### Films that contain lead, with calculated surface energy and mean nearest-neighbour distance

Calculations with PET-OMAD-S in UPET gave the surface energy and mean nearest-neighbour distance of 8 films that contain lead, which are collected in the table.

| crystal | crystal structure | film | surface energy (J/m²) | mean nearest-neighbour distance (Å) |
|---|---|---|---|---|
| PbTe(100) | NiAs type | 8.9 Å | 0.30 | 3.06 |
| RuPb2(100) | rutile | 10.1 Å | 0.99 | 2.66 |
| SiGe2Pb(100) | Pmn2_1 | 8.4 Å | 0.81 | 2.48 |
| PbBi(001) | rock salt | 16.0 Å | 0.28 | 3.13 |
| PbS(110) | rock salt | 6.3 Å | 0.67 | 2.88 |
| SnPbSeS(11-20) | R3m | 8.4 Å | 0.29 | 2.70 |
| RhPbBi(010) | Ima2 | 6.7 Å | 0.43 | 2.70 |
| Pb2Bi2Te5(010) | Cm | 9.5 Å | 0.21 | 3.03 |

Among these crystals the surface energy is highest for RuPb2(100) (0.99 J/m²) and lowest for Pb2Bi2Te5(010) (0.21 J/m²). In general, the mean nearest-neighbour distance is smaller where the surface energy is higher. Against the tendency, PbS(110) shows a higher surface energy than SnPbSeS(11-20) (0.67 J/m² against 0.29 J/m²) together with a larger mean nearest-neighbour distance (2.88 Å against 2.70 Å).